## Table of density of states near the Fermi level and work function: films with (101) faces

Calculated with PBEsol in VASP 6.6.1, the density of states near the Fermi level and work function of 11 films with (101) faces are listed here.

| crystal | crystal structure | film | DOS within 0.2 eV of the Fermi level (states/eV per atom) | work function (eV) |
|---|---|---|---|---|
| TlCu2S2(101) | I4/mmm | 10.7 Å | 0.5 | 5.3 |
| TlCu2Se2(101) | I4/mmm | 11.0 Å | 0.4 | 5.2 |
| W3Si4Ge2(101) | – | 9 Å, Ge at the surface | 0.4 | 4.9 |
| NiRuSi3Ge(101) | – | 13 Å, Ge at the surface | 0.3 | 4.5 |
| TiH2(101) | – | 8 Å, H at the surface | 0.5 | 4.2 |
| Ta2Si(101) | I4/mcm | 7.8 Å | 0.8 | 4.1 |
| Ta2Mo5(101) | I4/mmm | 9.4 Å | 1.0 | 3.8 |
| Zr2Si(101) | I4/mcm | 4.1 Å | 1.1 | 3.5 |
| Ti2Pd(101) | – | 12 Å, Ti at the surface | 1.0 | 3.4 |
| MgTi3Pd2(101) | – | 12 Å, Mg at the surface | 0.9 | 3.3 |
| Th8La2Al5(101) | – | 11 Å, La at the surface | 1.2 | 2.9 |

- At the ends of the density of states near the Fermi level range stand NiRuSi3Ge(101), with 0.3 states/eV per atom, and Th8La2Al5(101), with 1.2 states/eV per atom.
- As a rule, though not in every case, the crystals with a higher density of states near the Fermi level have a smaller work function.
- The tendency fails for TlCu2S2(101) and NiRuSi3Ge(101): density of states near the Fermi level 0.5 states/eV per atom against 0.3 states/eV per atom, work function 5.3 eV against 4.5 eV. The crystal with the higher density of states near the Fermi level, TlCu2S2(101), has the larger work function.
- The tendency likewise fails for Zr2Si(101) against MgTi3Pd2(101): a higher density of states near the Fermi level (1.1 states/eV per atom against 0.9 states/eV per atom) goes with a larger work function (3.5 eV against 3.3 eV).